**Crystals that contain silicon: minimum direct gaps**

This table holds calculated minimum direct gaps for 12 crystals that contain silicon. The method is B3LYP, and the program is the unnamed code. All crystal structures had first been relaxed with PBE. The mean atomic mass is not a calculated result. It follows from the formula.

| crystal | structure | mean atomic mass (u) | minimum direct gap (eV) |
|---|---|---|---|
| SiGe3Sn4N8 | P1 | 52 | 2.90 |
| Si7Sn | P-43m | 39 | 1.31 |
| Zn4SiGe3N8 | P1 | 39 | 3.56 |
| CdSiO3 | Cm | 38 | 1.58 |
| In2Si2O7 | C2/m | 36 | 4.74 |
| Si7Ge | P-43m | 34 | 1.59 |
| ZrSi6C7 | R3m | 25 | 2.07 |
| K2SiF6 | Fm-3m | 24 | 9.57 |
| Sc2Si2O7 | C2/m | 23 | 6.67 |
| SiO2 | rutile | 20 | 7.45 |
| SiO2 | I4_1/amd | 20 | 8.86 |
| SiO2 | P1 | 20 | 7.70 |

A larger minimum direct gap tends to go with a lower mean atomic mass. SiGe3Sn4N8 and CdSiO3 break the pattern. The minimum direct gap of SiGe3Sn4N8 is larger (2.90 eV against 1.58 eV), but its mean atomic mass is higher (52 u against 38 u). Zn4SiGe3N8 likewise runs against the trend. Its minimum direct gap of 3.56 eV is larger than the 1.59 eV of Si7Ge, while its mean atomic mass of 39 u is higher than the 34 u of Si7Ge. Averaged over the 3 crystals that contain germanium, the minimum direct gap is 2.68 eV. Over the remaining crystals it is 5.55 eV. Of all entries, K2SiF6 has the largest minimum direct gap (9.57 eV) and Si7Sn the smallest (1.31 eV).